Each row of the table corresponds to one of 9 crystals of two elements and gives its volume per atom, density and maximum zone-centre phonon frequency without LO shift. The values were calculated with PET-OMAD-S+D3(BJ) using UPET.

```
crystal            volume per atom (Å³)  density (g/cm³)  max. phonon at Γ, no LO shift (cm⁻¹)
GeC (zinc blende)                11.675             6.02                                 669.9
GaAs (wurtzite)                  21.980             5.46                                 266.1
Sb2S3 (R-3m)                     22.322             5.05                                 293.0
TiO2 (P3_221)                    19.333             2.29                                 979.0
GeO2 (P3_221)                    13.076             4.43                                 894.7
SiC (zinc blende)                10.161             3.28                                 797.3
GaN (wurtzite)                   11.186             6.21                                 690.2
Sn3N4 (P6_3/m)                   16.300             6.00                                 771.7
BeO (wurtzite)                    6.758             3.07                                 876.0
```

In general, the maximum zone-centre phonon frequency without LO shift runs against the density: where the density is higher, the maximum zone-centre phonon frequency without LO shift is usually lower. An example that runs the other way is GaN, whose density of 6.21 g/cm³ is higher than the 5.46 g/cm³ of GaAs, while its maximum zone-centre phonon frequency without LO shift, 690.2 cm⁻¹, is higher than the 266.1 cm⁻¹ found for GaAs. The 3 crystals that contain oxygen have a mean density of 3.26 g/cm³, compared with 5.34 g/cm³ for the rest. The density is highest for GaN, with 6.21 g/cm³, and lowest for TiO2, with 2.29 g/cm³.